Crystals of space group Pm-3m that contain tellurium compared by lattice parameter a and shear modulus

This table covers 13 crystals of space group Pm-3m that contain tellurium. The lattice parameter a and shear modulus shown for each were calculated with PBEsol, with VASP as the code.

```
crystal   a (Å)  shear modulus (GPa)
Ge3SnTe4  6.008                   42
La4TeS3   5.981                   38
Zn4TeSe3  5.383                   35
GeSn3Te4  6.202                   34
Sr4TeS3   6.166                   30
Sn4TeSe3  6.034                   29
Sn4Te3Se  6.203                   29
CaPb3Te4  6.419                   24
Ca3SnTe4  6.315                   24
Ca3PbTe4  6.353                   24
SrPb3Te4  6.492                   23
Sr3PbTe4  6.581                   21
Ba4Te3Se  6.856                   19
```

Broadly speaking, the crystals whose lattice parameter a is larger are the ones whose shear modulus is lower. For Ge3SnTe4 against Zn4TeSe3 it works the other way: the larger lattice parameter a belongs to Ge3SnTe4 (6.008 Å against 5.383 Å), but the shear modulus of Ge3SnTe4 is higher (42 GPa against 35 GPa).

Likewise, GeSn3Te4 has a larger lattice parameter a than Sn4TeSe3 (6.202 Å vs. 6.034 Å) but a shear modulus that is higher (34 GPa vs. 29 GPa). With lattice parameters a of 6.008 Å and 6.034 Å, Ge3SnTe4 and Sn4TeSe3 are almost level, but the shear modulus separates them clearly: 42 GPa against 29 GPa.